This brief records the maximum shift of a host atom, defect formation energy and outward shift of the neighbours calculated for 14 point defects in crystals that contain copper. All values came from PET-OMat-S calculations run in UPET 0.3.1.

```
crystal     crystal structure                                                                   defect  max. shift of a host atom (Å)  defect formation energy (eV)  mean outward shift of neighbours (Å)
LuCu5                   F-43m                                             Lu vacancy, cell of 23 atoms                           0.07                           3.2                                -0.042
CuO                  P4_2/mmc     O vacancy, +1.5% biaxial strain in the (001) plane, cell of 31 atoms                           0.13                           0.7                                -0.105
Al8CdCu3                 Cmmm        Cd-on-Al antisite (next to 5 Al, 2 Cd and 2 Cu), cell of 24 atoms                           0.19                           0.5                                 0.050
Al2CuAgO4               P-6m2                                      Cu-on-Al antisite, cell of 32 atoms                           0.09                           6.4                                 0.082
Fe2Ni2CuAu                 Pm  Cu-on-Ni antisite (next to 2 Au, 1 Cu, 3 Fe and 6 Ni), cell of 36 atoms                           0.02                           0.2                                 0.015
CuSn                NiAs type                                             Cu vacancy, cell of 31 atoms                           0.05                           0.5                                -0.049
Cu3PS4                 Pmn2_1                               Cu vacancy (site 2 of 2), cell of 31 atoms                           0.10                           0.1                                -0.016
Al2CuAg2                 Immm                                      Cu-on-Al antisite, cell of 35 atoms                           0.11                           0.1                                -0.035
Zn2InCuSe4              I-42m                                             Zn vacancy, cell of 31 atoms                           0.14                           2.2                                -0.120
CuAu                   P4/mmm                                             Au vacancy, cell of 31 atoms                           0.07                           1.1                                -0.062
TaAlCu2                P4/mmm                                      Al-on-Cu antisite, cell of 32 atoms                           0.09                           0.2                                 0.020
AlCu                     R-3m                                      Al-on-Cu antisite, cell of 32 atoms                           0.08                           0.6                                 0.028
Cu                        fcc                                             Cu vacancy, cell of 26 atoms                           0.03                           1.1                                -0.025
AlCuTe2                 P-3m1                                      Te-on-Cu antisite, cell of 36 atoms                           0.21                           1.1                                 0.155
```

The maximum shift of a host atom and the outward shift of the neighbours showed no evident connection across these crystals. The outward shift of the neighbours was largest for the Te-on-Cu antisite in AlCuTe2, with 0.155 Å, and smallest for the Zn vacancy in Zn2InCuSe4, with -0.120 Å.

The defects were neutral, and their energies refer to atoms exchanged with the pure elements.